## Point defects in crystals that contain oxygen and their calculated change in volume per atom, substitution energy, distance to the site's neighbours and gap between filled and empty levels

The table summarizes the change in volume per atom, substitution energy, distance to the site's neighbours and gap between filled and empty levels computed for 9 point defects in crystals that contain oxygen, using the PBE method as implemented in the unnamed plane-wave code.

```
crystal    crystal structure                      defect  change in volume (%)  substitution energy (eV)  mean distance to neighbours (Å)  gap between filled and empty levels (eV)
NaCuO2                  C2/m  Li-doped, cell of 48 atoms                  -1.6                      -0.2                            2.307                                      0.47
Zr2HfTiO8                 Pm  Cu-doped, cell of 48 atoms                   1.2                       9.1                            2.171                                      0.00
WSiO4                  I-4m2  Sb-doped, cell of 24 atoms                  15.7                       0.8                            2.133                                      0.25
AlGaCu2O4              P-3m1  Na-doped, cell of 32 atoms                   1.5                      -1.0                            2.052                                      1.07
MgBe3O4                I-42m  Ga-doped, cell of 64 atoms                   0.8                       4.4                            2.001                                      0.03
GaInO3                  C2/m  Zn-doped, cell of 30 atoms                   0.9                       2.9                            1.965                                      0.00
Si3SnO8                 Immm  Al-doped, cell of 48 atoms                   1.2                       0.4                            1.918                                      0.00
MgHfSi2O7                 C2  Ga-doped, cell of 33 atoms                   1.8                       5.3                            1.864                                      0.00
SrMn2O4               I4_1/a  Ni-doped, cell of 28 atoms                  -0.5                       2.3                            1.846                                      0.09
```

A larger gap between filled and empty levels is generally accompanied by a lower substitution energy, although the trend is not strict. An exception is provided by Ga-doped MgBe3O4 and Al-doped Si3SnO8: Ga-doped MgBe3O4 has the larger gap between filled and empty levels (0.03 eV against 0.00 eV), yet its substitution energy is higher (4.4 eV against 0.4 eV).

The defects are treated as neutral, and their energies refer to atoms exchanged with the pure elements.